### Defect formation energy and maximum gap near the Fermi level for a set of point defects in crystals that contain aluminium

The following table gathers calculated defect formation energy and maximum gap near the Fermi level for 8 point defects in crystals that contain aluminium. The calculations were performed in CP2K at the PBE level.

| crystal | crystal structure | defect | defect formation energy (eV) | max. gap near the Fermi level (eV) |
|---|---|---|---|---|
| YAl2N3 | P-3m1 | N-on-Al antisite, cell of 24 atoms | 9.10 | 0.479 |
| Al2O3 | C2/m | O vacancy (site 2 of 3), cell of 59 atoms | 6.13 | 3.457 |
| Al2GaIn3N6 | P3m1 | N vacancy (next to 4 Al), cell of 35 atoms | 4.47 | 0.632 |
| Al5GaAs6 | Pmm2 | Al vacancy (site 1 of 3), cell of 23 atoms | 3.42 | 1.265 |
| Al2GaBN4 | Aem2 | B-on-Al antisite (site 1 of 2), cell of 32 atoms | 2.46 | 3.039 |
| AlAgSe2 | I-42d | Se interstitial, cell of 33 atoms | 1.65 | 0.891 |
| AlGa3In2N6 | Pm | Al-on-Ga antisite (site 3 of 3), cell of 24 atoms | -1.74 | 0.661 |
| ScAlIn2O6 | Cm | Al-on-In antisite (6-fold site), cell of 30 atoms | -3.18 | 1.901 |

At 3.457 eV, the maximum gap near the Fermi level of the O vacancy in Al2O3 is the largest in the table, whereas that of the N-on-Al antisite in YAl2N3, at 0.479 eV, is the smallest. The defect formation energy does not appear to follow the maximum gap near the Fermi level in any consistent way here.